Computed minimum direct gap and effective hole mass for crystals that contain oxygen

Below are 8 crystals that contain oxygen. The columns give their minimum direct gap and effective hole mass. These values come from GLLB-SC calculations in GPAW. The structures used here come from a relaxation with PBEsol. Unlike the other values, the mean atomic mass is not computed. It comes from the formula alone.

| crystal | structure | mean atomic mass (u) | minimum direct gap (eV) | hole mass (mₑ) |
|---|---|---|---|---|
| TaAsO4 | Cmmm | 53.3 | 2.19 | 1.77 |
| Sr2TiPbO6 | P4mm | 52.6 | 2.76 | 1.90 |
| HfTi3O8 | Immm | 37.5 | 4.18 | 2.44 |
| TiGe3O8 | Immm | 32.8 | 3.86 | 1.84 |
| NaLiNb2O6 | R3 | 31.2 | 5.58 | 3.56 |
| ZrSiO4 | I4_1/amd | 30.6 | 8.49 | 1.96 |
| Mg5ZnO6 | C2/m | 23.6 | 6.61 | 1.78 |
| CO2 | Ima2 | 14.7 | 10.93 | 3.79 |

The largest minimum direct gap belongs to CO2, with 10.93 eV. The smallest belongs to TaAsO4, with 2.19 eV. The mean atomic mass mostly falls as the minimum direct gap grows. A few crystals may break this pattern. An exception: HfTi3O8 has a minimum direct gap of 4.18 eV, above the 3.86 eV of TiGe3O8. Its mean atomic mass, 37.5 u, is higher than the 32.8 u of TiGe3O8. Consider the 3 crystals that contain titanium. On average their minimum direct gap is 3.60 eV. The other crystals average 6.76 eV.